### Crystals that contain iron: computed elastic constant C11, heat capacity at 300 K and density of states near the Fermi level

The table below lists elastic constant C11, heat capacity at 300 K and density of states near the Fermi level for 11 crystals that contain iron, all calculated with PBEsol in VASP 6.6.1.

```
crystal   structure  C11 (GPa)  isobaric heat capacity at 300 K (J/(K·mol of atoms))  DOS within 0.2 eV of the Fermi level (states/eV per atom)
Ti2Fe        I4/mcm     188.99                                                 24.16                                                       1.13
LaFe2P2      I4/mmm     303.25                                                 22.14                                                       0.69
VAlFe2      Heusler     445.63                                                 21.73                                                       0.10
SrFe2P2      I4/mmm     240.89                                                 22.06                                                       0.47
BaFe2P2      I4/mmm     207.39                                                 22.09                                                       0.49
CaFe2As2     I4/mmm     228.46                                                 23.47                                                       0.48
VGaFe2      Heusler     412.60                                                 22.77                                                       0.15
TiFe2Sn     Heusler     361.53                                                 23.10                                                       0.26
SrFe2As2     I4/mmm     192.54                                                 23.68                                                       0.56
FeSi      CsCl type     464.85                                                 21.44                                                       0.35
TiFe      CsCl type     417.68                                                 22.75                                                       0.30
```

Ti2Fe comes out on top for heat capacity at 300 K with 24.16 J/(K·mol of atoms), while FeSi sits at the bottom with 21.44 J/(K·mol of atoms). In most cases a higher heat capacity at 300 K goes along with a lower elastic constant C11.

TiFe2Sn goes against this: its heat capacity at 300 K is higher than that of BaFe2P2 (23.10 J/(K·mol of atoms) against 22.09 J/(K·mol of atoms)), yet its elastic constant C11 is higher (361.53 GPa against 207.39 GPa). Averaged over the 3 crystals that contain titanium, the heat capacity at 300 K is 23.34 J/(K·mol of atoms). The others average 22.42 J/(K·mol of atoms).